The table lists the formation energy and lattice parameter a of 14 crystals with the cubic Laves structure, all calculated with MACE-MPA-0 in MACE.

| crystal | formation energy (eV/atom) | a (Å) |
|---|---|---|
| Hf2Ta | 0.52 | 7.89 |
| Fe2Ni | 0.19 | 6.57 |
| CdAg2 | 0.03 | 7.88 |
| NaAg2 | −0.11 | 8.08 |
| MgCu2 | −0.14 | 7.04 |
| NbCo2 | −0.16 | 6.74 |
| HfZn2 | −0.22 | 7.33 |
| ZrFe2 | −0.29 | 7.07 |
| TiCo2 | −0.31 | 6.69 |
| ZrCo2 | −0.31 | 6.93 |
| HfCo2 | −0.37 | 6.88 |
| LuAl2 | −0.49 | 7.75 |
| ThIr2 | −0.82 | 7.71 |
| ThPt2 | −1.00 | 7.83 |

Among these crystals, Fe2Ni has the smallest lattice parameter a, 6.57 Å, and NaAg2 the largest, 8.08 Å. The formation energy does not follow the lattice parameter a in any clear way here.

For Hf2Ta and ThPt2, the lattice parameters a nearly agree at 7.89 Å and 7.83 Å, while the formation energies, 0.52 eV/atom and −1.00 eV/atom, are clearly apart. If we separate the 4 crystals that contain cobalt from the rest, their mean lattice parameter a is 6.81 Å, compared with 7.51 Å for the rest. In TiCo2 6.69 Å, ZrCo2 6.93 Å, HfCo2 6.88 Å, the steps down the group do not move the lattice parameter a consistently one way.